The table lists the density, formation energy and volume per atom of 13 crystals of space group I4/mmm, calculated with LDA in the unnamed code. The mean atomic mass is fixed by the formula and does not depend on the calculations.

```
crystal        mean atomic mass (u)  density (g/cm³)  formation energy (eV/atom)  volume per atom (Å³)
CoPt2                           150           18.634                      -0.075                13.340
NiPt2                           150           18.783                      -0.056                13.228
Pb3TeS2                         136            8.136                      -0.472                27.666
Cd2Pb2Se3S                      114            7.873                      -0.469                23.943
InNi4Sn2Sb                       89            8.763                       0.068                16.788
Ti2Ag                            68            7.038                      -0.094                16.012
K2Ga3                            57            3.772                      -0.191                25.300
Ba2Cu3Cl2O4                      55            5.005                      -1.757                18.102
Al2Ni5Cu                         51            8.006                      -0.456                10.655
Na2Ga3                           51            3.881                      -0.111                21.834
SrCaZr4Sn2O12                    46            5.535                      -3.097                13.829
Nb2VB3                           45            6.740                      -0.497                11.053
CoNi3Si8                         38            5.082                      -0.539                12.517
```

The mean atomic mass and the density broadly move together: crystals with a higher mean atomic mass generally have a higher density. Compare K2Ga3 with Nb2VB3: the mean atomic mass is 57 u against 45 u, so higher for K2Ga3, while the density of K2Ga3 is lower, 3.772 g/cm³ against 6.740 g/cm³.

Volume per atom explains it: 25.300 Å³ for K2Ga3 against 11.053 Å³ for Nb2VB3. As density is mean atomic mass divided by that volume, this outweighs the heavier atoms of K2Ga3. The density of NiPt2 is the highest in the table, at 18.783 g/cm³, and that of K2Ga3 the lowest, at 3.772 g/cm³. Some of these crystals exist only on paper, and calculations like these do not show which of them can be made.